Using VASP 6.6.1 at the PBE level, we calculated the change in volume per atom and substitution energy of 8 rhodium-doped crystals. The results are tabulated below.

| crystal | crystal structure | defect | change in volume (%) | substitution energy (eV) |
|---|---|---|---|---|
| Al2CoMo | P4/mmm | Rh-doped, cell of 32 atoms | -0.55 | -1.298 |
| Al6Co2Ni3Ir | I4/mmm | Rh-doped, cell of 24 atoms | 0.79 | -0.777 |
| YNi2 | cubic Laves | Rh-doped, cell of 24 atoms | 0.99 | -0.595 |
| LiAg2Sn | Heusler | Rh-doped, cell of 32 atoms | -1.53 | -0.242 |
| PtTeSe | P-3m1 | Rh-doped, cell of 24 atoms | -0.50 | -0.110 |
| FeCo | R-3m | Rh-doped, cell of 32 atoms | 1.14 | -0.092 |
| PtAs2 | Pa-3 | Rh-doped, cell of 24 atoms | -0.41 | 0.264 |
| Cu3Pt | Cu3Au type | Rh-doped, cell of 32 atoms | 0.67 | 0.672 |

The change in volume per atom does not appear to follow the substitution energy in any consistent way here.

The energies below are for neutral defects, taking the pure elements as the source and sink of the exchanged atoms.